Table of ionisation energy, minimum direct gap and electron affinity for films that contain arsenic

Calculations with PBE, carried out in SIESTA, gave the ionisation energy, minimum direct gap and electron affinity of 9 films that contain arsenic shown in the table. The geometries used here were taken from earlier relaxations with r2SCAN.

| crystal | crystal structure | film | ionisation energy (eV) | minimum direct gap (eV) | electron affinity (eV) |
|---|---|---|---|---|---|
| AlGa2Sb2As(11-20) | P3m1 | 6.4 Å | 4.8 | 0.420 | 4.529 |
| GaInBiAs(11-20) | R3m | 6.6 Å | 4.4 | 0.375 | 4.129 |
| Al4GaSb4As(010) | Cm | 6.5 Å | 4.8 | 0.423 | 4.644 |
| AlAs(110) | zinc blende | 10.0 Å | 5.2 | 1.299 | 4.355 |
| In3AsP2(100) | Imm2 | 8.4 Å | 5.0 | 1.303 | 3.695 |
| IrAs2(010) | P2_1/c | 6.1 Å | 5.0 | 0.651 | 4.491 |
| Al2AsP(110) | Pmn2_1 | 6.8 Å | 5.4 | 1.899 | 3.638 |
| AlGaIn4As6(010) | Cm | 18.9 Å | 4.7 | 0.631 | 4.110 |
| AlIn2SbAs2(010) | Imm2 | 8.6 Å | 4.6 | 0.829 | 3.735 |

The electron affinity was largest for Al4GaSb4As(010) (4.644 eV) and smallest for Al2AsP(110) (3.638 eV). Crystals with a larger minimum direct gap generally had a smaller electron affinity, although the trend was not strict. An exception was Al4GaSb4As(010), whose minimum direct gap of 0.423 eV exceeded the 0.375 eV of GaInBiAs(11-20), while its electron affinity of 4.644 eV was larger than the 4.129 eV of GaInBiAs(11-20). Averaged over the 4 crystals that contain indium, the electron affinity was 3.917 eV, whereas the average over the rest was 4.331 eV.